Using UPET and the PET-OMat-S method, we computed the formation energy and mean nearest-neighbour distance for 19 crystals that contain iron, and the table gathers them in one place. One column is different in kind: the mean atomic mass is simply worked out from the formula of each crystal.

| crystal | structure | formation energy (eV/atom) | mean atomic mass (u) | mean nearest-neighbour distance (Å) |
|---|---|---|---|---|
| CrFeNiCu | P4mm | 0.13 | 58 | 2.4426 |
| Fe3Au | Cu3Au type | 0.13 | 91 | 2.6660 |
| Mn6FePd | Pm-3 | 0.12 | 61 | 2.2795 |
| FeCoNi6 | R-3m | 0.07 | 58 | 2.4200 |
| MnFe3 | P-6m2 | 0.04 | 56 | 2.4082 |
| Mn2Fe2Ni | Fmm2 | 0.04 | 56 | 2.4289 |
| Fe7Ni2W | Amm2 | 0.03 | 69 | 2.4713 |
| FeCo | Cmme | 0.01 | 57 | 2.4408 |
| Fe7Co5Ni2 | Cmmm | −0.02 | 57 | 2.4408 |
| Fe2Co3 | I4/mmm | −0.03 | 58 | 2.4296 |
| Fe12CoNiPt2 | I4/mmm | −0.04 | 74 | 2.4938 |
| FePd3B4 | Pm | −0.05 | 52 | 1.9985 |
| FePd3 | C2/m | −0.08 | 94 | 2.6474 |
| FeCo2Te4 | C2/m | −0.12 | 98 | 2.5654 |
| FeCoNi3Pt3 | P-4m2 | −0.13 | 110 | 2.5975 |
| TaVFe2 | P4/mmm | −0.14 | 86 | 2.5009 |
| Al2Fe6Si3Sn | P3m1 | −0.24 | 49 | 2.4148 |
| MnFeB | P4/nbm | −0.35 | 41 | 2.1302 |
| TiAlFe2 | Heusler | −0.45 | 47 | 2.5214 |

The mean nearest-neighbour distance ranges from 1.9985 Å for FePd3B4 up to 2.6660 Å for Fe3Au. Crystals with a higher mean atomic mass tend to have a larger mean nearest-neighbour distance as well. Compare Mn6FePd and TiAlFe2: the mean atomic mass is higher for Mn6FePd (61 u, against 47 u), while the mean nearest-neighbour distance is smaller (2.2795 Å, against 2.5214 Å).